Tabulated are calculated density of states near the Fermi level and work function (PBEsol, the unnamed code) for 13 films with (100) faces.

```
crystal            crystal structure                     film  DOS within 0.2 eV of the Fermi level (states/eV per atom)  work function (eV)
LaInO(100)                    P4/nmm                   10.1 Å                                                      0.250               2.353
V2CoRuGe2(100)                Pmn2_1                    9.4 Å                                                      1.049               4.691
HfTiN(100)                      Cmmm                   10.4 Å                                                      0.659               3.640
TiCrO4(100)                   Pmn2_1                    7.3 Å                                                      0.148               5.414
MnFe5(100)                      P2/m                    4.8 Å                                                      1.039               4.239
Si2GeSnC2(100)                  Imm2                    9.3 Å                                                      0.239               4.399
AlCoAg(100)                     I4mm                    5.8 Å                                                      1.114               4.293
Nb2Ni(100)                    I4/mcm                    6.2 Å                                                      1.473               3.737
BaCuAgGe2(100)                     –   9 Å, Cu at the surface                                                      0.467               3.554
Co3Pd2PtO6(100)                 C2/m                    9.8 Å                                                      0.560               4.903
Hf5Ge3Pb2Te5(100)                  –  10 Å, Pb at the surface                                                      0.348               4.244
Zr2WSi2(100)                  P4/mbm                   10.0 Å                                                      0.794               3.965
Ni2Cu5(100)                     C2/m                    8.2 Å                                                      0.663               4.719
```

Across the table, the density of states near the Fermi level gives little indication of the work function. TiCrO4(100) has the largest work function (5.414 eV), LaInO(100) the smallest (2.353 eV).